Calculations with SevenNet-l3i5 in SevenNet gave the shear modulus and mean nearest-neighbour distance shown here for 7 crystals of three elements.

<table>
<tr><th>crystal</th><th>structure</th><th>shear modulus (GPa)</th><th>mean nearest-neighbour distance (Å)</th></tr>
<tr><td>LaScIn6</td><td>P4/mmm</td><td>13.35</td><td>3.22</td></tr>
<tr><td>Cd4TeSe3</td><td>P-43m</td><td>12.86</td><td>2.72</td></tr>
<tr><td>Ga3InSb4</td><td>P-43m</td><td>16.38</td><td>2.71</td></tr>
<tr><td>Ta2CuPt</td><td>P4/mmm</td><td>35.58</td><td>2.70</td></tr>
<tr><td>ZnGaCu2</td><td>P4/mmm</td><td>14.23</td><td>2.63</td></tr>
<tr><td>Ni5CuRu</td><td>P-6m2</td><td>61.70</td><td>2.49</td></tr>
<tr><td>ZrHf3N2</td><td>Cc</td><td>57.11</td><td>2.24</td></tr>
</table>

Where the mean nearest-neighbour distance is larger, the shear modulus is mostly lower. Against the trend, LaScIn6, although its mean nearest-neighbour distance (3.22 Å) is larger than that of Cd4TeSe3 (2.72 Å), has a shear modulus of 13.35 GPa, which is higher than the 12.86 GPa of Cd4TeSe3. Although Cd4TeSe3 and Ta2CuPt are close in mean nearest-neighbour distance, at 2.72 Å and 2.70 Å, they differ clearly in shear modulus, at 12.86 GPa and 35.58 GPa. The shear modulus is highest for Ni5CuRu (61.70 GPa) and lowest for Cd4TeSe3 (12.86 GPa).